## Point defects in crystals that contain oxygen and their calculated maximum gap near the Fermi level and maximum atomic spin moment

Here we collect 13 point defects in crystals that contain oxygen together with their maximum gap near the Fermi level and maximum atomic spin moment. Every value was calculated with PBE, using VASP.

```
crystal	crystal structure	defect	max. gap near the Fermi level (eV)	max. spin moment of an atom (μB)
Li2InFeO4	I-4m2	Co-doped, cell of 32 atoms	0.333	3.82
BiFeO3	R3c	Bi-on-Fe antisite, cell of 30 atoms	0.407	3.76
NiAs2O6	P-31m	Ni-on-As antisite, cell of 27 atoms	0.587	1.67
BaTiO3	R3m	16.7% N	0.995	0.54
Sr5ZrTi4O15	R-3m	Ti vacancy (site 2 of 2), cell of 24 atoms	2.295	0.45
Y2O3	Ia-3	Y vacancy (site 1 of 2), cell of 39 atoms	4.040	0.31
MgZnO2	P3m1	Ag-doped, +0.8% biaxial strain in the (0001) plane, cell of 36 atoms	1.266	0.27
AlGaCu2O4	P-3m1	Ga vacancy, cell of 31 atoms	1.358	0.23
SiO2	C2	12.5% Ga	5.116	0.21
KO	P-62m	Cl-doped, cell of 36 atoms	2.439	0.21
Mg2SiGeO6	R3	Mg-on-Ge antisite, cell of 40 atoms	4.332	0.15
MgZnGe2O6	R3	25% Ga	2.605	0.14
LiTaO3	R3c	12.5% Hf	3.617	0.08
```

In most of the table, the maximum atomic spin moment falls as the maximum gap near the Fermi level rises, so that a larger maximum gap near the Fermi level tends to come with a smaller maximum atomic spin moment. The Y vacancy in Y2O3 and Cl-doped KO go against the tendency. Although the maximum gap near the Fermi level of the Y vacancy in Y2O3 is larger (4.040 eV versus 2.439 eV), its maximum atomic spin moment is larger than that of Cl-doped KO (0.31 μB versus 0.21 μB). The maximum gap near the Fermi level ranges from 0.333 eV for Co-doped Li2InFeO4 up to 5.116 eV for SiO2 with 12.5% Ga.